Here we turn to 19 crystals of space group C2/m. Their minimum direct gap and volume per atom, as listed in the table, come from calculations with PBEsol performed in VASP 6.6.1. As for the mean atomic mass, it follows from the formula alone and is not a product of the calculations.

\begin{tabular}{lrrr}
\hline
crystal & minimum direct gap (eV) & mean atomic mass (u) & volume per atom (Å³) \\
\hline
Ti3SnO8 & 1.6 & 33 & 10.823 \\
Sc3GaN4 & 1.2 & 33 & 10.805 \\
BaGeP2O8 & 4.5 & 33 & 13.067 \\
CaZnO2 & 2.9 & 34 & 11.737 \\
NbZn2AsO7 & 3.0 & 37 & 12.702 \\
Sr2MgTeO6 & 2.7 & 42 & 12.432 \\
ZnGe2O3 & 2.1 & 43 & 13.630 \\
Si4Sn & 0.4 & 46 & 22.480 \\
GaIn3Cu4O8 & 0.6 & 50 & 12.998 \\
WGe2O5 & 2.8 & 51 & 14.905 \\
Sr2ZrHfO6 & 3.8 & 54 & 13.599 \\
YTaO4 & 4.3 & 56 & 15.113 \\
GaInS3 & 0.3 & 56 & 21.002 \\
Ta2ZnO6 & 3.9 & 58 & 12.195 \\
ScAlBi2O6 & 1.6 & 59 & 12.411 \\
Ca3Nb4Pb3S16 & 1.5 & 63 & 25.794 \\
LaLuO3 & 3.9 & 72 & 14.401 \\
K2LaYTe4 & 1.4 & 102 & 35.990 \\
SnPb4Te5 & 0.4 & 159 & 32.970 \\
\hline
\end{tabular}

A larger volume per atom generally goes along with a higher mean atomic mass in this table. Counter to this trend, the volume per atom of ZnGe2O3 (13.630 Å³) is larger than that of Ta2ZnO6 (12.195 Å³), and yet the mean atomic mass of ZnGe2O3 (43 u) is lower than that of Ta2ZnO6 (58 u). No crystal in the table exceeds K2LaYTe4 in volume per atom (35.990 Å³), and none falls below Sc3GaN4 (10.805 Å³). Calculations of this kind do not show whether all of these crystals can be made. Some of them exist only on paper.